# Results for crystals that contain aluminium: density, volume per atom and formation energy

The table lists the density, volume per atom and formation energy of 10 crystals that contain aluminium, which we calculate with MACE-MPA-0 in MACE 0.3.16.

| crystal | structure | density (g/cm³) | volume per atom (Å³) | formation energy (eV/atom) |
|---|---|---|---|---|
| Al2In3As4P | R3m | 4.60 | 26.3 | -0.322 |
| AlGaSe2 | I4/mcm | 4.39 | 24.1 | -0.619 |
| Al3As2N | P3m1 | 3.66 | 18.5 | -0.479 |
| MgAl4 | I4/mmm | 2.50 | 17.5 | 0.013 |
| TaAlAgIr | F-43m | 13.05 | 16.2 | -0.219 |
| Al3Pt4Ge | R3 | 12.98 | 14.9 | -0.843 |
| AlGa7C2O8 | P1 | 4.44 | 13.9 | -1.528 |
| LuY3Al2O9 | P31m | 5.50 | 12.9 | -3.395 |
| Mg5ZnAl3GaO12 | Cm | 3.62 | 11.0 | -2.620 |
| Al3In5O12 | P1 | 6.48 | 10.8 | -2.186 |

MgAl4 has the highest formation energy in the table, 0.013 eV/atom, and LuY3Al2O9 has the lowest formation energy, -3.395 eV/atom. We see volume per atom and formation energy move together in most rows: a crystal with a larger volume per atom usually has a higher formation energy.

AlGaSe2 and TaAlAgIr go against this tendency: AlGaSe2 has the larger volume per atom (24.1 Å³ against 16.2 Å³), yet its formation energy is lower, -0.619 eV/atom against -0.219 eV/atom. The 4 crystals that contain oxygen have a mean formation energy of -2.432 eV/atom, the others one of -0.411 eV/atom.